## Calculated elastic constant C11 and elastic constant C44 of crystals that contain barium

This table holds calculated elastic constant C11 and elastic constant C44 for 9 crystals that contain barium, obtained with MACE-MPA-0 in MACE.

| crystal | structure | C11 (GPa) | C44 (GPa) |
|---|---|---|---|
| Ba2O3 | I4_1md | 90.36 | 8 |
| BaCaAl4Si2Pb2 | P3m1 | 64.83 | 12 |
| BaSO4 | F-43m | 60.89 | 25 |
| Ba3RhSbO7 | I4mm | 174.95 | 42 |
| BaLi2MgAs2O8 | P-3 | 153.43 | 48 |
| BaTa2PbO6 | P4/mmm | 295.90 | 51 |
| Ba2SnPbO6 | Fm-3m | 224.72 | 61 |
| Ba2ZrNbO6 | Fm-3m | 277.31 | 65 |
| BaSr2Hf3O9 | P-3m1 | 288.68 | 106 |

- Of all entries, the elastic constant C11 was highest for BaTa2PbO6 (295.90 GPa) and lowest for BaSO4 (60.89 GPa).
- On the whole, the elastic constant C11 rose with the elastic constant C44, though not in every case.
- One exception was BaSO4: its elastic constant C44 was higher than that of Ba2O3 (25 GPa against 8 GPa), yet its elastic constant C11 was lower (60.89 GPa against 90.36 GPa).

Whether all of these crystals can be made was not settled by the calculations, and some are known only on paper.